## Screening crystals of space group Pnnm by density and volume per atom

Here we give the density and volume per atom for 9 crystals of space group Pnnm. These are calculated values, obtained with MACE-MPA-0 in MACE 0.3.16. The mean atomic mass depends only on the formula, so it is not a result of the calculations.

```
crystal,mean atomic mass (u),density (g/cm³),volume per atom (Å³)
Mo2C,67.97,9.1,12.347
LaAuO2,91.97,8.8,17.444
PtSi2,83.75,8.5,16.367
Nb2C,65.94,7.8,14.028
FeAs2,68.56,7.6,14.886
LaAuSe2,123.46,7.1,28.845
LaAuS2,100.00,6.4,25.823
InS,73.44,4.9,24.921
Ca3In2As4,72.17,4.5,26.626
```

On the whole, the higher the mean atomic mass, the larger the volume per atom. LaAuO2 goes against the trend when set beside Ca3In2As4. Its mean atomic mass is higher, 91.97 u against 72.17 u, while its volume per atom is smaller, 17.444 Å³ against 26.626 Å³. At the two ends of the volume per atom range stand LaAuSe2, at the top with 28.845 Å³, and Mo2C, at the bottom with 12.347 Å³. The volume per atom grows steadily as we move down the group in LaAuO2 17.444 Å³, LaAuS2 25.823 Å³, LaAuSe2 28.845 Å³.